Collected here are the mean nearest-neighbour distance and in-plane Young's modulus of 11 sheets that contain hafnium, as obtained from CHGNet 0.3.0 calculations in the chgnet package.

```
crystal     mean nearest-neighbour distance (Å)  in-plane Young's modulus (N/m)
HfTe2                                      2.90                              10
Hf2Te3Se                                   2.77                              15
HfTeSe                                     2.76                              19
HfSn2Se6                                   2.70                              13
Zr2HfSe6                                   2.69                              26
HfSe2                                      2.69                              22
Hf3Te2SeS3                                 2.62                              28
HfTi2Se6                                   2.59                              24
Hf3TeSe2S3                                 2.59                              29
HfSeS                                      2.59                              24
ZrHfP2Cl2                                  2.57                              37
```

At one end of the range lies ZrHfP2Cl2, with an in-plane Young's modulus of 37 N/m. At the other lies HfTe2, with 10 N/m. Where the in-plane Young's modulus is higher, the mean nearest-neighbour distance is mostly smaller. Hf3Te2SeS3 and HfTi2Se6 run against this tendency: the in-plane Young's modulus of Hf3Te2SeS3 is higher (28 N/m against 24 N/m), yet its mean nearest-neighbour distance is larger (2.62 Å against 2.59 Å).